# Crystals that contain tellurium: mean nearest-neighbour distance and density

Below are mean nearest-neighbour distance and density of 12 crystals that contain tellurium. We calculated them with VASP at the PBEsol level. Note on the mass column: these values come from the formulas, not from the calculations.

| crystal | structure | mean nearest-neighbour distance (Å) | mean atomic mass (u) | density (g/cm³) |
|---|---|---|---|---|
| PbBiSbTe4 | I-4m2 | 3.0753 | 150 | 7.19 |
| PdPt2Te6 | R-3 | 2.6921 | 140 | 9.64 |
| CdPb3Te2S2 | R-3m | 2.9722 | 132 | 7.86 |
| GaHgSbTe | R3m | 2.6778 | 130 | 6.88 |
| Rb2PtTe2 | Immm | 3.0276 | 124 | 6.03 |
| Al2CuAgTe4 | Ama2 | 2.5777 | 92 | 5.33 |
| GaCuTeSe | Cc | 2.4425 | 85 | 5.87 |
| Cu3TeSe | Pm | 2.4942 | 79 | 7.53 |
| Mn3TeSe2 | P3m1 | 2.4357 | 75 | 5.48 |
| KGaTeS | R3m | 2.4822 | 67 | 3.30 |
| Cu3SbTeS3 | Cm | 2.3199 | 67 | 5.33 |
| Ge2TeS3 | R-3m | 2.4812 | 62 | 4.82 |

The density ranges from 3.30 g/cm³ for KGaTeS to 9.64 g/cm³ for PdPt2Te6. In this table, density and mean atomic mass tend to rise together. The tendency does not hold for Cu3TeSe compared with Rb2PtTe2. Cu3TeSe has the higher density, 7.53 g/cm³ against 6.03 g/cm³. Its mean atomic mass of 79 u is still lower than the 124 u of Rb2PtTe2. Why is Rb2PtTe2 less dense than Cu3TeSe when its atoms are heavier? Its atoms take up more room. The volume per atom is 34.19 Å³ for Rb2PtTe2 and 17.53 Å³ for Cu3TeSe. Since density is mass over volume per atom, that is the full explanation.